Computed elastic constant C13, elastic constant C44 and maximum zone-centre phonon frequency without LO shift: crystals that contain antimony

For 12 crystals that contain antimony, elastic constant C13, elastic constant C44 and maximum zone-centre phonon frequency without LO shift were calculated with SevenNet-0, using SevenNet.

| crystal | C13 (GPa) | C44 (GPa) | max. phonon at Γ, no LO shift (cm⁻¹) |
|---|---|---|---|
| CuSbTe2 (P-4m2) | 41 | 2.1 | 158.9 |
| ZrNi2Sb (P6_3/mmc) | 108 | 41.2 | 172.8 |
| Ti2CoRuSb2 (R3m) | 104 | 32.1 | 183.0 |
| InCu2Sb (P-6m2) | 56 | 19.2 | 206.1 |
| AlIn2SbAs2 (P3m1) | 33 | 13.4 | 305.6 |
| Al2SbAs (P3m1) | 38 | 21.8 | 310.9 |
| Al3SbAs2 (I-4m2) | 49 | 30.5 | 326.2 |
| Ga5Sb2As2P (R3m) | 31 | 14.2 | 337.5 |
| LiLuRhSb (F-43m) | 110 | 47.1 | 341.8 |
| CuSbF4 (R-3m) | 60 | 2.7 | 373.4 |
| Al4Bi2SbP (P3m1) | 37 | 16.3 | 404.0 |
| Cu5HgSbO6 (P-31c) | 105 | 22.7 | 536.8 |

Maximum zone-centre phonon frequency without LO shift ranges from 158.9 cm⁻¹ for CuSbTe2 to 536.8 cm⁻¹ for Cu5HgSbO6. The elastic constant C44 does not follow the maximum zone-centre phonon frequency without LO shift in any clear way here. With almost equal maximum zone-centre phonon frequency without LO shift (337.5 cm⁻¹ and 341.8 cm⁻¹), Ga5Sb2As2P and LiLuRhSb still differ in elastic constant C44, at 14.2 GPa and 47.1 GPa.